The data set covers 13 crystals that contain bromine. For each crystal it gives transverse speed of sound, density and band gap, calculated with GFN1-xTB using tblite 0.8.0.

| crystal | transverse speed of sound (km/s) | density (g/cm³) | band gap (eV) |
|---|---|---|---|
| Cu3BrCl2 (Immm) | 2.113 | 5.32 | 1.2 |
| Cu4Br3Cl (Pm-3m) | 2.000 | 5.76 | 1.3 |
| Ag2BrCl (P4/mmm) | 1.225 | 5.84 | 1.6 |
| Ag4Br3Cl (Pm-3m) | 1.263 | 6.02 | 1.7 |
| AgBr (rock salt) | 1.322 | 6.20 | 1.8 |
| Cu6BrCl5 (P31m) | 1.725 | 4.12 | 1.8 |
| Cu3AgBr4 (P-43m) | 1.356 | 4.92 | 2.1 |
| Cu6Br5Cl (P31m) | 1.576 | 4.73 | 2.1 |
| CuBr (wurtzite) | 1.548 | 4.85 | 2.2 |
| CuAg3Br4 (P-43m) | 1.145 | 4.95 | 2.3 |
| Cu2HgBr4 (I-42m) | 1.172 | 5.41 | 2.5 |
| Ag4Br3Cl (P-43m) | 1.048 | 4.79 | 2.6 |
| Ag4BrCl3 (P-43m) | 1.099 | 4.48 | 2.6 |

The transverse speed of sound ranges from 1.048 km/s for Ag4Br3Cl (P-43m) to 2.113 km/s for Cu3BrCl2. The transverse speeds of sound mostly run against the band gaps. A crystal with a larger band gap usually has a lower transverse speed of sound. Cu6Br5Cl and Ag2BrCl run against this tendency. The band gap of Cu6Br5Cl is larger, at 2.1 eV against 1.6 eV. Yet its transverse speed of sound is higher, at 1.576 km/s against 1.225 km/s. For the 7 crystals that contain silver, the transverse speed of sound averages 1.208 km/s. For all others it averages 1.689 km/s.